Values of estimated Vickers hardness and longitudinal speed of sound for 10 crystals that contain germanium follow. They were calculated with PET-MAD-S 1.6 in UPET.

```
crystal,structure,estimated Vickers hardness (GPa),longitudinal speed of sound (km/s)
SiGe,I-4m2,7.17,5.991
Si3Ge3Sn2,Cm,5.52,4.969
Si6GeSn,R3m,6.82,6.381
GeSn,zinc blende,3.10,3.748
Ge5C3,P-43m,14.33,6.647
Si2Ge3Sn,C222_1,6.01,5.111
Si9Ge5,Cm,7.59,6.532
Si2Ge3Sn3,Cm,4.42,4.356
Si9GeSn2,Fmm2,5.43,6.014
Ge3N4,I-43d,16.65,7.809
```

A higher estimated Vickers hardness tends to go with a higher longitudinal speed of sound, with some exceptions. Si2Ge3Sn is an exception: its estimated Vickers hardness is higher than that of Si9GeSn2 (6.01 GPa against 5.43 GPa), yet its longitudinal speed of sound is lower (5.111 km/s against 6.014 km/s). The longitudinal speed of sound is highest for Ge3N4 (7.809 km/s) and lowest for GeSn (3.748 km/s).